Overview of surface energy and mean nearest-neighbour distance in films with (100) faces

This table collects 12 films with (100) faces. Their surface energy and mean nearest-neighbour distance were calculated with UPET 0.3.1 at the PET-OMAD-S level.

| crystal | crystal structure | film | surface energy (J/m²) | mean nearest-neighbour distance (Å) |
|---|---|---|---|---|
| InAu3(100) | Pmmn | 9.4 Å | 0.8 | 2.8972 |
| Hf2TaC3(100) | C2/m | 6.8 Å | 2.0 | 2.2022 |
| WSiGe(100) | I4mm | 6.6 Å | 2.5 | 2.5847 |
| TiIrSi2(100) | P2_1/m | 9.2 Å | 1.2 | 2.4200 |
| Rb2S3(100) | Cmc2_1 | 14.7 Å | 0.2 | 2.5540 |
| Pb2SeS(100) | P4/nmm | 8.6 Å | 0.3 | 2.7980 |
| Nb4CN2(100) | I4/mmm | 4.4 Å | 1.7 | 2.1299 |
| ZrSiSe(100) | P4/nmm | 9.0 Å | 1.7 | 2.6315 |
| BaSrZr2O6(100) | I-42m | 8.8 Å | 1.2 | 2.1303 |
| HfSiO4(100) | P-42_1m | 4.5 Å | 0.4 | 1.6890 |
| Si5Ge2C3(100) | C2 | 15.3 Å | 1.8 | 2.0140 |
| TiAl2(100) | Cmmm | 7.9 Å | 1.8 | 2.7140 |

At the upper end of the surface energy range is WSiGe(100), with 2.5 J/m². At the lower end is Rb2S3(100), with 0.2 J/m². In this table, mean nearest-neighbour distance and surface energy do not appear to be related in any clear way.